We ran PBE calculations in the unnamed plane-wave code on 6 crystals of space group Pm-3n, and what you see in the table are the resulting band gap, density and volume per atom.

| crystal | band gap (eV) | density (g/cm³) | volume per atom (Å³) |
|---|---|---|---|
| BN | 4.5 | 2.8 | 7.3 |
| AlN | 2.6 | 2.6 | 12.9 |
| W3B | 0.0 | 16.8 | 13.9 |
| GaN | 1.5 | 4.8 | 14.4 |
| Ir | 0.0 | 21.1 | 15.1 |
| Au | 0.0 | 17.6 | 18.6 |

Now follow one series down a group of the periodic table: BN 4.5 eV, AlN 2.6 eV, GaN 1.5 eV. The band gap goes down at each step. A crystal with a higher density here usually has a smaller band gap, though it isn't a strict rule. If you compare BN with AlN, it goes against the trend. BN has the higher density (2.8 g/cm³ against 2.6 g/cm³), and still its band gap (4.5 eV) is larger than that of AlN (2.6 eV). Averaged over the 3 crystals that contain nitrogen, the band gap is 2.9 eV, while the others come to 0.0 eV.